**Films that contain silicon and their surface energy, density of states near the Fermi level, mean nearest-neighbour distance and work function**

The following table collects calculated values of the surface energy, density of states near the Fermi level, mean nearest-neighbour distance and work function for 7 films that contain silicon. Each value was obtained with PW91, as implemented in SIESTA 5.4.2.

| crystal | crystal structure | film | surface energy (J/m²) | DOS within 0.2 eV of the Fermi level (states/eV per atom) | mean nearest-neighbour distance (Å) | work function (eV) |
|---|---|---|---|---|---|---|
| HfSi(10-10) | NiAs type | 15.9 Å | 1.4 | 0.3 | 2.69 | 4.33 |
| Ti4PdSi(11-20) | P-6m2 | 4.5 Å | 1.9 | 1.9 | 2.61 | 3.54 |
| PtSi(001) | Pnma | 12.0 Å | 1.5 | 0.3 | 2.43 | 4.64 |
| PtIrSi2(010) | P2_1/m | 7.1 Å | 2.0 | 0.5 | 2.38 | 4.73 |
| TiPdSi2(100) | Pmn2_1 | 7.8 Å | 1.1 | 0.5 | 2.51 | 4.49 |
| CoAuSi2(010) | Pmn2_1 | 5.5 Å | 1.3 | 0.8 | 2.35 | 4.86 |
| SiGe2Pb3(11-20) | P3m1 | 6.8 Å | 0.4 | 0.4 | 2.73 | 4.07 |

The mean nearest-neighbour distance ranges from 2.35 Å for CoAuSi2(010) to 2.73 Å for SiGe2Pb3(11-20). The work function and the mean nearest-neighbour distance tend to move in opposite directions. The tendency does not hold for HfSi(10-10) and Ti4PdSi(11-20): HfSi(10-10) has the larger work function, 4.33 eV against 3.54 eV, but a larger mean nearest-neighbour distance, 2.69 Å against 2.61 Å.